# Data set: crystals that contain hafnium and their volume per atom, formation energy and density

This exercise uses calculated data for 7 crystals that contain hafnium. The table gives volume per atom, formation energy and density, obtained with r2SCAN in the unnamed plane-wave code. The calculations do not produce the mean atomic mass. That value is fixed by the composition of each crystal.

| crystal | mean atomic mass (u) | volume per atom (Å³) | formation energy (eV/atom) | density (g/cm³) |
|---|---|---|---|---|
| HfGeO4 (I4_1/a) | 53 | 10.329 | -2.83 | 8.44 |
| Hf3Ta5N8 (Amm2) | 97 | 10.934 | -1.44 | 14.73 |
| HfTiSi2 (P2_1/m) | 71 | 15.902 | -0.81 | 7.38 |
| HfTaAl4 (F-43m) | 78 | 16.279 | -0.38 | 7.95 |
| HfWO5 (Pmc2_1) | 63 | 16.701 | -2.65 | 6.28 |
| HfWO5 (I4mm) | 63 | 19.191 | -2.74 | 5.47 |
| HfSnS4 (Cm) | 71 | 25.843 | -0.95 | 4.56 |

The highest density in the table belongs to Hf3Ta5N8, at 14.73 g/cm³. The lowest belongs to HfSnS4, at 4.56 g/cm³. The volume per atom and the density are roughly opposed here. A larger volume per atom generally comes with a lower density. An exception to the trend: Hf3Ta5N8 has a larger volume per atom than HfGeO4 (10.934 Å³ against 10.329 Å³), but a higher density (14.73 g/cm³ against 8.44 g/cm³). Why is Hf3Ta5N8 denser than HfGeO4? It is not because its atoms are packed more tightly, since its volume per atom is larger. Its atoms are heavier on average: 97 u for Hf3Ta5N8 against 53 u for HfGeO4. That difference in mass accounts for the higher density.